# Crystals that contain selenium compared by minimum direct gaps

For 12 crystals that contain selenium we calculated the minimum direct gaps with MVS, running VASP, and the results are summarised below. The crystal structures had been relaxed beforehand with r2SCAN. Note on the columns: the mean atomic mass is taken from the formula, not calculated.

\begin{tabular}{lrr}
\hline
crystal & minimum direct gap (eV) & mean atomic mass (u) \\
\hline
Hg4Te2SeS (P3m1) & 0.228 & 146.1 \\
Sr2TeSe (R-3m) & 3.116 & 95.5 \\
AlHgAsSe (R3m) & 1.687 & 95.4 \\
Cu2HgSnSe4 (I-42m) & 0.304 & 95.3 \\
Cd3Se2S (P3m1) & 1.833 & 87.9 \\
AlCdAsSe (R3m) & 2.476 & 73.3 \\
ScZnAsSe (R3m) & 2.407 & 66.1 \\
Zn3Se2S (P3m1) & 2.740 & 64.4 \\
Mg2TeSe (R-3m) & 2.440 & 63.8 \\
ZnAlAsSe (R3m) & 2.863 & 61.6 \\
Mg2SeS (P3m1) & 4.132 & 39.9 \\
Mg2SeS (R-3m) & 3.890 & 39.9 \\
\hline
\end{tabular}

The mean atomic mass generally runs against the minimum direct gap: where one is larger, the other is usually lower. Compare Sr2TeSe and ScZnAsSe: 3.116 eV against 2.407 eV for the minimum direct gap, but 95.5 u against 66.1 u for the mean atomic mass, so the mean atomic mass of Sr2TeSe is higher despite its larger minimum direct gap. The 3 crystals that contain mercury have a mean minimum direct gap of 0.740 eV, against 2.877 eV for the rest. Mg2SeS (P3m1) has the largest minimum direct gap in the table (4.132 eV), and Hg4Te2SeS the smallest minimum direct gap (0.228 eV). Calculations of this kind do not show whether all of these crystals can be made, and some exist only on paper.